Effective electron mass, effective hole mass and formation energy of crystals that contain lead

For 9 crystals that contain lead, the effective electron mass, effective hole mass and formation energy were calculated with r2SCAN, using GPAW. The results are gathered in the table below. The mean atomic mass follows from the formula alone, so it is not among the calculated results.

| crystal | electron mass (mₑ) | hole mass (mₑ) | mean atomic mass (u) | formation energy (eV/atom) |
|---|---|---|---|---|
| PbSO3 (P2_1/m) | 0.704 | 2.4 | 57.5 | -1.38 |
| Ta2Pb3O8 (C2) | 0.792 | 1.3 | 85.5 | -2.18 |
| ZnPbSeS (P3m1) | 0.717 | 0.7 | 95.9 | -0.65 |
| MgPbS2 (P3m1) | 0.521 | 0.7 | 73.9 | -1.02 |
| MgPbSe2 (P6_3mc) | 0.751 | 0.6 | 97.4 | -0.92 |
| CdPbTe2 (R3m) | 0.434 | 0.5 | 143.7 | -0.39 |
| Mg2HgPbSe4 (P3m1) | 0.170 | 0.4 | 96.5 | -0.89 |
| Pb2SeS (P4/nmm) | 0.159 | 0.1 | 131.4 | -0.67 |
| TlPbI3 (cubic perovskite) | 0.169 | 0.1 | 158.5 | -0.75 |

There is a tendency in the table for the effective electron mass to be larger where the effective hole mass is larger. We should not read too much into this tendency. For PbSO3 the effective hole mass is 2.4 mₑ and for MgPbSe2 it is 0.6 mₑ, so PbSO3 has the larger effective hole mass. Its effective electron mass, however, is smaller, at 0.704 mₑ against 0.751 mₑ. The effective electron mass of Ta2Pb3O8, 0.792 mₑ, is the largest in the table, while that of Pb2SeS, 0.159 mₑ, is the smallest.